**Comparing ionisation energy, minimum direct gap and electron affinity across films with (010) faces**

Below are 12 films with (010) faces. Their ionisation energy, minimum direct gap and electron affinity come from calculations with r2SCAN, run in VASP. A different method, PBE, was used to relax the structures first.

| crystal | crystal structure | film | ionisation energy (eV) | minimum direct gap (eV) | electron affinity (eV) |
|---|---|---|---|---|---|
| ZrHfO4(010) | P2_1/c | 9.8 Å | 7.999 | 4.55 | 3.5 |
| TiO2(010) | Pnma | 9.4 Å | 7.683 | 3.47 | 4.3 |
| TiSnO4(010) | Cmmm | 13.4 Å | 7.659 | 2.20 | 5.5 |
| Sc2Se3(010) | Pnma | 3.8 Å | 6.552 | 2.51 | 4.1 |
| Ta2O5(010) | Pmmn | 19.7 Å | 5.885 | 2.31 | 4.4 |
| Ga3In2P5(010) | Cm | 4.0 Å | 5.741 | 2.27 | 3.6 |
| BaSeS(010) | Cc | 4.9 Å | 5.497 | 2.05 | 3.5 |
| Al2Ga2InAs5(010) | Cm | 8.2 Å | 5.392 | 1.63 | 3.9 |
| TlAgTe(010) | Pnma | 9.9 Å | 4.901 | 1.53 | 3.4 |
| Pb3TeSe2(010) | C2/m | 20.2 Å | 4.824 | 0.70 | 4.2 |
| BiSb(010) | P2_1/m | 11.2 Å | 4.614 | 0.24 | 4.4 |
| SnPbTeS(010) | Cm | 6.6 Å | 4.548 | 0.77 | 4.0 |

TiSnO4(010) has the largest electron affinity in the table, 5.5 eV. At the other end, TlAgTe(010) has the smallest electron affinity, 3.4 eV. The ionisation energy does not follow the electron affinity in any obvious way. Neither one rises or falls with the other across the table. The 4 crystals that contain oxygen have a mean electron affinity of 4.4 eV. For the rest, the mean is 3.9 eV.